### Maximum shift of a host atom and defect formation energy across point defects in crystals that contain oxygen

Below are SevenNet-0 values of maximum shift of a host atom and defect formation energy for 8 point defects in crystals that contain oxygen, obtained with SevenNet.

```
crystal     crystal structure                                      defect  max. shift of a host atom (Å)  defect formation energy (eV)
Li2SiO3                Cmc2_1            O interstitial, cell of 49 atoms                          0.742                           1.9
GaInO3                    R3c            O interstitial, cell of 41 atoms                          0.852                           2.1
LaBeSbO                P4/nmm         Be-on-Sb antisite, cell of 32 atoms                          0.205                           2.8
AlIn2Cu3O6               C2/m                In vacancy, cell of 35 atoms                          0.311                           4.4
Mg2Zn3O5                  R3m   O vacancy (site 4 of 5), cell of 29 atoms                          0.172                           4.9
Sr2TiNbO6              P4/mmm  O vacancy (next to 2 Ti), cell of 29 atoms                          0.231                           5.3
Al2GaInO6                  R3                In vacancy, cell of 39 atoms                          0.197                           7.0
GeSn3O8                  Pmmm  Sn vacancy (site 3 of 3), cell of 23 atoms                          0.046                          11.7
```

The Sn vacancy in GeSn3O8 has the highest defect formation energy (11.7 eV), the O interstitial in Li2SiO3 the lowest (1.9 eV). Crystals with a higher defect formation energy mostly have a smaller maximum shift of a host atom. One departure: the O interstitial in GaInO3 exceeds the O interstitial in Li2SiO3 in defect formation energy (2.1 eV against 1.9 eV), while its maximum shift of a host atom of 0.852 Å is larger than the 0.742 Å of the O interstitial in Li2SiO3.

The defects are neutral, and their energies refer to atoms exchanged with the pure elements.